Density and volume per atom of crystals that contain selenium

For 15 crystals that contain selenium, the density and volume per atom were calculated with PBE in VASP and are given in the table. The mean atomic mass is not a calculated result but follows from the formula.

```
crystal                     density (g/cm³)  volume per atom (Å³)  mean atomic mass (u)
Au2PtSe4 (Cmmm)                         9.1                 23.51                 129.3
FeBiSe3 (cubic perovskite)              7.5                 22.08                 100.3
Ge3Se (Cu3Au type)                      5.9                 20.78                  74.2
ZnSe7 (P-6m2)                           5.9                 21.79                  77.3
Ti3Se (Cu3Au type)                      5.8                 15.88                  55.6
GaAsSe2 (P6/mmm)                        5.8                 21.84                  75.6
B2Se (cubic Laves)                      5.2                 10.81                  33.5
GaAsSe3 (R3c)                           5.0                 25.42                  76.3
GaSeF (F222)                            4.9                 19.07                  55.9
H2Se (antifluorite)                     4.6                  9.78                  27.0
SiSe (WC type)                          4.4                 20.23                  53.5
Be2SeO2 (P3m1)                          3.9                 10.98                  25.8
B2Se (P4/mmm)                           3.7                 15.11                  33.5
ZnBe2Se3 (P4/mmm)                       3.3                 26.60                  53.4
Sc5SbSe2 (P-6m2)                        2.4                 43.25                  63.1
```

A density of 9.1 g/cm³ is calculated for Au2PtSe4, the highest value in the table. The lowest, 2.4 g/cm³, belongs to Sc5SbSe2. The mean atomic mass mostly increases along with the density.

This does not hold for B2Se (cubic Laves) and Sc5SbSe2. The density of B2Se (cubic Laves) is higher, 5.2 g/cm³ against 2.4 g/cm³, while its mean atomic mass is lower, 33.5 u against 63.1 u. The lower density of Sc5SbSe2 despite its heavier atoms follows from the volume per atom, which is 43.25 Å³ for Sc5SbSe2 compared with 10.81 Å³ for B2Se (cubic Laves). The extra volume more than offsets the extra mass. The tendency is likewise not followed by H2Se when compared with ZnBe2Se3. With 4.6 g/cm³ against 3.3 g/cm³, the density of H2Se is higher, while its mean atomic mass of 27.0 u is lower than the mean atomic mass of 53.4 u found for ZnBe2Se3. ZnBe2Se3 is less dense than H2Se even though its atoms are heavier. This is explained by the volume per atom, which is 26.60 Å³ for ZnBe2Se3 and 9.78 Å³ for H2Se.